## Computed values of transverse speed of sound, density and Poisson's ratio for crystals of space group I-42m

The following table gives the calculated transverse speed of sound, density and Poisson's ratio of 9 crystals of space group I-42m. The calculations were carried out with MACE-MPA-0 in MACE. It should be kept in mind that these calculations say nothing about whether all of the crystals can be made. Some of them exist only on paper.

| crystal | transverse speed of sound (km/s) | density (g/cm³) | Poisson's ratio |
|---|---|---|---|
| KLi2PS4 | 2.768 | 2.01 | 0.2747 |
| Li2ZnSnS4 | 2.543 | 3.13 | 0.2860 |
| Zn2GaAgTe4 | 1.754 | 5.52 | 0.3166 |
| In2CdGeAs4 | 1.954 | 5.28 | 0.3291 |
| In2CdGeP4 | 2.387 | 4.49 | 0.3296 |
| In2CdGeSb4 | 1.720 | 5.44 | 0.3314 |
| Ba6AlGaO10 | 1.855 | 5.57 | 0.3656 |
| Zn3CdO4 | 2.403 | 5.76 | 0.3700 |
| In2CdGeBi4 | 1.069 | 6.91 | 0.3844 |

Crystals with a higher density tend to have a higher Poisson's ratio as well. An exception is provided by Zn2GaAgTe4 and In2CdGeP4. The density is higher for Zn2GaAgTe4, at 5.52 g/cm³ compared with 4.49 g/cm³, yet the Poisson's ratio of Zn2GaAgTe4 is lower, at 0.3166 compared with 0.3296. When one element is exchanged for its heavier homologue down the group, as in In2CdGeP4 0.3296, In2CdGeAs4 0.3291, In2CdGeSb4 0.3314, In2CdGeBi4 0.3844, the Poisson's ratio does not change in a single direction. The values of the Poisson's ratio extend from 0.2747, obtained for KLi2PS4, up to 0.3844, obtained for In2CdGeBi4.